## A table of point defects in crystals that contain silicon with their distance to the site's neighbours and change in volume per atom

The following table gives the calculated distance to the site's neighbours and change in volume per atom for each of 12 point defects in crystals that contain silicon. All values were obtained with MS2 in VASP 6.6.1.

```
crystal,crystal structure,defect,mean distance to neighbours (Å),change in volume (%)
Si2Ge,P3m1,"Ga-doped, cell of 36 atoms",2.3998,-0.151
CaSi,Cmcm,"Y-doped, cell of 32 atoms",3.4397,-0.835
SrAl2Si2,P-3m1,"Cd-doped, cell of 30 atoms",2.6584,0.923
Si3Ge2Sn,P3m1,"P-doped, +1% biaxial strain in the (0001) plane, cell of 24 atoms",2.3734,-1.350
SiGe,Pmma,"In-doped, cell of 32 atoms",2.5564,1.806
CaCu2Si2,I4/mmm,25% Ge,2.4346,1.652
Pt2SiGe,Pmma,25% Ga,2.5523,-0.628
CoNi2Si6,P-3m1,25% Fe,2.3015,-0.182
TaSiC2,P6_3mc,12.5% N,1.9593,-1.181
Si5Sn7,P3m1,14.3% Al,2.6534,-3.111
SiC,Cm,16.7% Sb,2.1102,6.764
CoNi3Si8,Pmmm,"Cu-doped, cell of 24 atoms",2.3720,1.619
```

Of the crystals in the table, SiC with 16.7% Sb has the largest change in volume per atom, at 6.764 %, and Si5Sn7 with 14.3% Al the smallest, at −3.111 %. No clear tendency links the distance to the site's neighbours with the change in volume per atom in this set of crystals. Although the distance to the site's neighbours of Cd-doped SrAl2Si2, 2.6584 Å, is close to that of Si5Sn7 with 14.3% Al, 2.6534 Å, their changes in volume per atom differ clearly: 0.923 % against −3.111 %.